# Calculated density, elastic constant C12 and elastic constant C44 for crystals that contain chlorine

Let us work through a set of 7 crystals that contain chlorine. Their density, elastic constant C12 and elastic constant C44 were calculated with UPET at the PET-OMat-S level and are listed below. One column is different: the mean atomic mass is simply taken from the formula of each crystal.

| crystal | structure | density (g/cm³) | C12 (GPa) | mean atomic mass (u) | C44 (GPa) |
|---|---|---|---|---|---|
| K6MnCl8 | Fm-3m | 1.927 | 7.8 | 38 | 6.97 |
| Cu2NCl | P3m1 | 4.936 | 73.5 | 44 | 12.37 |
| CsRbAl2Cl6 | F-43m | 2.748 | 13.9 | 49 | 7.56 |
| Zr2NCl | P-6m2 | 6.271 | 90.5 | 58 | 65.51 |
| Rb2TaCl6 | Fm-3m | 3.422 | 9.7 | 63 | 7.51 |
| Cs2PtCl6 | Fm-3m | 3.776 | 7.7 | 75 | 7.52 |
| Cd2AsCl | R-3m | 5.640 | 38.0 | 84 | 4.29 |

As a rule, density and elastic constant C12 move together in this table. A higher density tends to come with a higher elastic constant C12, though not in every case. An exception appears with Cs2PtCl6 and CsRbAl2Cl6. Although Cs2PtCl6 has the higher density (3.776 g/cm³ against 2.748 g/cm³), its elastic constant C12 of 7.7 GPa is lower than the 13.9 GPa of CsRbAl2Cl6. Reading down the elastic constant C12 column, Zr2NCl has the highest value at 90.5 GPa, and Cs2PtCl6 has the lowest at 7.7 GPa.